**Films with (110) faces: mean nearest-neighbour distance, band gap and electron affinity**

For 14 films with (110) faces, the mean nearest-neighbour distance, band gap and electron affinity were calculated with PBE using VASP 6.6.1, and the results are given below.

| crystal | crystal structure | film | mean nearest-neighbour distance (Å) | band gap (eV) | electron affinity (eV) |
|---|---|---|---|---|---|
| CsI(110) | rock salt | 13.9 Å | 3.8430 | 3.4 | 1.70 |
| SnPbTe2(110) | P4/mmm | 13.0 Å | 3.0763 | 0.7 | 3.54 |
| Mg2Pb(110) | antifluorite | 4.9 Å | 2.9866 | 0.3 | 3.39 |
| PbSe(110) | rock salt | 13.1 Å | 2.9072 | 1.0 | 3.75 |
| LiI(110) | rock salt | 17.0 Å | 2.8466 | 3.8 | 2.11 |
| PbS(110) | rock salt | 12.7 Å | 2.7780 | 1.2 | 3.39 |
| Cs2KScCl6(110) | Fm-3m | 7.8 Å | 2.7585 | 4.1 | 2.38 |
| Hg3TeSe2(110) | – | 7 Å, Se at the surface | 2.7265 | 0.5 | 4.89 |
| InP(110) | zinc blende | 10.4 Å | 2.5597 | 1.1 | 4.13 |
| Ga3Sb2P(110) | – | 13 Å, P at the surface | 2.5544 | 0.2 | 4.49 |
| GaAs(110) | zinc blende | 10.2 Å | 2.4740 | 0.8 | 4.07 |
| ZnO(110) | – | 10 Å, Zn at the surface | 1.9519 | 1.1 | 4.85 |
| MgO(110) | zinc blende | 9.8 Å | 1.9463 | 2.8 | 2.69 |
| BP(110) | zinc blende | 8.0 Å | 1.9286 | 0.6 | 5.12 |

Band gap and electron affinity tended to move in opposite directions: where the band gap was larger, the electron affinity was mostly smaller. Against this tendency, the electron affinity of ZnO(110) (4.85 eV) was larger than that of Mg2Pb(110) (3.39 eV), even though its band gap was larger (1.1 eV against 0.3 eV). The largest band gap was found for Cs2KScCl6(110), at 4.1 eV. The smallest band gap belonged to Ga3Sb2P(110), at 0.2 eV.